**Computed band gaps in crystals of three elements**

For 8 crystals of three elements, the band gaps were calculated with SCAN in VASP, and the results are collected in the table. The calculations start from structures that had already been relaxed with r2SCAN. The mean atomic mass follows from the formula alone and does not come from the calculations.

| crystal | band gap (eV) | mean atomic mass (u) |
|---|---|---|
| NaLiO2 (P6_3/mmc) | 2.81 | 15 |
| Si3Ge3N8 (Pm) | 3.76 | 30 |
| SnPbF4 (C222_1) | 3.47 | 67 |
| TaAgN2 (R-3m) | 1.10 | 79 |
| BeCd4Se5 (I-4) | 1.38 | 85 |
| SiPb6O8 (F-43m) | 2.39 | 93 |
| Ta3NbC2 (P3m1) | 0.00 | 110 |
| In2BiSb (P-4m2) | 0.00 | 140 |

Crystals with a higher mean atomic mass tend to have a smaller band gap. The trend does not hold everywhere. Compared with TaAgN2, SiPb6O8 has a higher mean atomic mass (93 u against 79 u), but its band gap is larger (2.39 eV against 1.10 eV).